Calculated effective electron mass and density of crystals that contain aluminium

The effective electron mass and density of 9 crystals that contain aluminium are collected here. Each value is the result of a calculation with rev-vdW-DF2 in VASP 6.6.1.

| crystal | structure | electron mass (mₑ) | density (g/cm³) |
|---|---|---|---|
| AlIn2N3 | Cmcm | 0.1 | 6.158 |
| AlGa2BN4 | P-42m | 0.3 | 4.991 |
| AlInTe2 | P-6m2 | 0.3 | 4.881 |
| Al2Ge4O11 | P-1 | 0.4 | 3.677 |
| Al2TeSe | P3m1 | 0.5 | 3.842 |
| AlB3P2N2 | Pmm2 | 0.5 | 2.377 |
| YAlBN3 | P3m1 | 0.6 | 4.377 |
| AlB3N4 | Pm | 0.7 | 3.147 |
| Al3B5N8 | Imm2 | 0.8 | 2.524 |

The density is highest for AlIn2N3, at 6.158 g/cm³, and lowest for AlB3P2N2, at 2.377 g/cm³. As a rule here, the effective electron mass is smaller in crystals whose density is higher. YAlBN3 and Al2Ge4O11 go against this. Although YAlBN3 has the higher density of the two (4.377 g/cm³ and 3.677 g/cm³), its effective electron mass of 0.6 mₑ is larger than the 0.4 mₑ of Al2Ge4O11. The mean density is 3.483 g/cm³ for the 5 crystals that contain boron and 4.639 g/cm³ for all others.